### Calculated electron affinity, band gap and mean nearest-neighbour distance of films that contain lithium

The table below lists the electron affinity, band gap and mean nearest-neighbour distance of 8 films that contain lithium, calculated with PBEsol in GPAW.

```
crystal,crystal structure,film,electron affinity (eV),band gap (eV),mean nearest-neighbour distance (Å)
LiNbS3(11-20),R-3,9.2 Å,5.5,0.802,2.34
LiAsSe2(010),Cc,13.5 Å,4.6,0.600,2.45
LiGaTe2(11-20),R3m,8.7 Å,4.2,1.052,2.57
LiAgCl2(110),P4/mmm,5.3 Å,3.8,1.635,2.54
LiBC(11-20),P6_3/mmc,5.5 Å,3.4,0.891,1.71
Na3LiS4(11-20),P-6m2,8.6 Å,2.9,1.254,2.41
Li3Bi(0001),P6_3/mmc,8.5 Å,2.1,0.918,2.71
CsLi2Cl3(110),Cmcm,21.9 Å,1.6,5.329,2.51
```

Of all entries, CsLi2Cl3(110) has the largest band gap at 5.329 eV, while LiAsSe2(010) has the smallest at 0.600 eV. By and large, electron affinity decreases as band gap increases across these crystals. Against the tendency, LiAgCl2(110) shows a larger band gap than Li3Bi(0001) (1.635 eV vs. 0.918 eV), while its electron affinity is larger (3.8 eV vs. 2.1 eV). The same break in the pattern appears for LiGaTe2(11-20) and LiBC(11-20). LiGaTe2(11-20)'s band gap is larger, at 1.052 eV against 0.891 eV, whereas LiGaTe2(11-20)'s electron affinity is larger, at 4.2 eV against 3.4 eV.